# Computed values of volume per atom and density for crystals of space group Cmce

For this report, the volume per atom and density of 12 crystals of space group Cmce were calculated with PBEsol using VASP, and the results are collected in the following table. Unlike the other columns, the mean atomic mass was not calculated but taken from the formula of each crystal.

| crystal | volume per atom (Å³) | mean atomic mass (u) | density (g/cm³) |
|---|---|---|---|
| Ba2CuH6 | 13.1 | 38.3 | 4.839 |
| BaSiN2 | 15.1 | 48.4 | 5.302 |
| Ba2BeO3 | 15.2 | 55.3 | 6.036 |
| La2NiO4 | 12.9 | 57.2 | 7.338 |
| LaSO | 18.8 | 62.3 | 5.491 |
| CoGe2 | 14.0 | 68.1 | 8.068 |
| LaSeO | 20.3 | 78.0 | 6.391 |
| RuGe2 | 16.0 | 82.1 | 8.537 |
| LaTeO | 22.9 | 94.2 | 6.832 |
| Sn | 29.8 | 118.7 | 6.615 |
| YPb2 | 28.2 | 167.8 | 9.885 |
| YBi2 | 29.3 | 169.0 | 9.591 |

- The density and the mean atomic mass appear to be linked, since a higher density generally comes with a higher mean atomic mass in this set.
- An example that breaks the trend is La2NiO4, whose density of 7.338 g/cm³ is higher than the 6.391 g/cm³ of LaSeO, but whose mean atomic mass of 57.2 u is lower than the 78.0 u of LaSeO.
- It may seem surprising that LaSeO is less dense than La2NiO4 even though its atoms are heavier. The explanation is that each atom of LaSeO occupies 20.3 Å³, against 12.9 Å³ for La2NiO4, and since density is mean atomic mass over volume per atom, the extra space more than makes up for the heavier atoms.
- Among the 3 crystals that contain barium, the density averages 5.392 g/cm³, whereas the other crystals average 7.639 g/cm³.